The table lists the Young's modulus, mean nearest-neighbour distance and elastic constant C13 of 10 crystals of space group P3m1. All values were calculated with PBEsol in the unnamed code.

```
crystal,Young's modulus (GPa),mean nearest-neighbour distance (Å),C13 (GPa)
Hg4TeSe3,36.6,2.68,33.8
Ti2AlCu,138.3,2.65,73.3
Hg4TeSe2S,36.8,2.64,35.1
In2SbP,61.1,2.62,29.9
Cd5HgSe3S3,44.2,2.57,40.1
Ge11Sn,100.8,2.48,26.3
GaAlP2,120.7,2.36,41.4
In6PN5,110.6,2.19,78.9
Al2Ga3BN6,319.7,1.78,93.5
B2AsN,284.5,1.72,59.8
```

The elastic constant C13 and the Young's modulus tend to rise together. A higher elastic constant C13 usually goes with a higher Young's modulus. Hg4TeSe2S and Ge11Sn go against this trend. Hg4TeSe2S has the higher elastic constant C13 of the two, 35.1 GPa against 26.3 GPa. Yet its Young's modulus is lower: 36.8 GPa against 100.8 GPa. Al2Ga3BN6 has the highest Young's modulus in the table, 319.7 GPa. Hg4TeSe3 has the lowest, 36.6 GPa.

Some of these crystals exist only on paper. Calculations of this kind do not show which of them can be made.